Density of states near the Fermi level, density and mean nearest-neighbour distance for a set of crystals that contain copper

This table gives calculated values of the density of states near the Fermi level, density and mean nearest-neighbour distance for 8 crystals that contain copper. The calculations used PBE+D4 as implemented in CP2K 2026.2. Mean atomic masses are given for reference. They follow from the chemical formulas and are not results of the calculations.

| crystal | structure | mean atomic mass (u) | DOS within 0.2 eV of the Fermi level (states/eV per atom) | density (g/cm³) | mean nearest-neighbour distance (Å) |
|---|---|---|---|---|---|
| Cu2IN | C2 | 67.00 | 0.728 | 5.6 | 2.052 |
| Cu2NCl | C2 | 44.14 | 0.424 | 5.0 | 2.054 |
| CuSe | zinc blende | 71.26 | 0.811 | 5.8 | 2.363 |
| Sr2CuBr2O2 | I4/mmm | 61.51 | 0.134 | 5.2 | 2.496 |
| Al2Cu | I4/mcm | 39.17 | 0.335 | 4.5 | 2.503 |
| Li2CuAs | Heusler | 38.09 | 0.305 | 4.8 | 2.570 |
| ZnCu | R-3m | 64.46 | 0.275 | 8.5 | 2.586 |
| Al4Cu | I4/mmm | 34.29 | 0.328 | 3.9 | 2.678 |

The highest density in the table belongs to ZnCu (8.5 g/cm³), the lowest to Al4Cu (3.9 g/cm³). The density generally follows the mean atomic mass. A higher mean atomic mass usually comes with a higher density, though not in every case. The trend does not hold everywhere. Compared with ZnCu, Cu2IN has a higher mean atomic mass (67.00 u against 64.46 u), but its density is lower (5.6 g/cm³ against 8.5 g/cm³). Despite heavier atoms, Cu2IN has the lower density, since they take up more space (20.033 Å³ per atom against 12.653 Å³ for ZnCu). With density defined as mean atomic mass over volume per atom, the volume difference settles the comparison.